# Table: elastic constant C12 and mean nearest-neighbour distance for crystals that contain strontium

Below are calculated elastic constant C12 and mean nearest-neighbour distance for 7 crystals that contain strontium. The method throughout is SevenNet-0, and the code is SevenNet.

| crystal | structure | C12 (GPa) | mean nearest-neighbour distance (Å) |
|---|---|---|---|
| SrGe2PbO6 | P4/mmm | 108 | 2.0963 |
| BaSrTiNbO6 | P4/mmm | 98 | 2.1735 |
| Sr2TiPbO6 | P4/mmm | 68 | 2.1657 |
| K2Sr2Si2O7 | P-3 | 62 | 1.9100 |
| Sr3YSi8 | R32 | 61 | 2.6303 |
| SrGeTeSe6 | P312 | 42 | 2.6401 |
| Sr2CoNiO5 | P4/mmm | 34 | 2.0355 |

The elastic constant C12 ranges from 34 GPa for Sr2CoNiO5 up to 108 GPa for SrGe2PbO6. We see no clear connection between the mean nearest-neighbour distance and the elastic constant C12 in these crystals. Although BaSrTiNbO6 and Sr2TiPbO6 are close in mean nearest-neighbour distance (2.1735 Å and 2.1657 Å), they are well apart in elastic constant C12 (98 GPa and 68 GPa).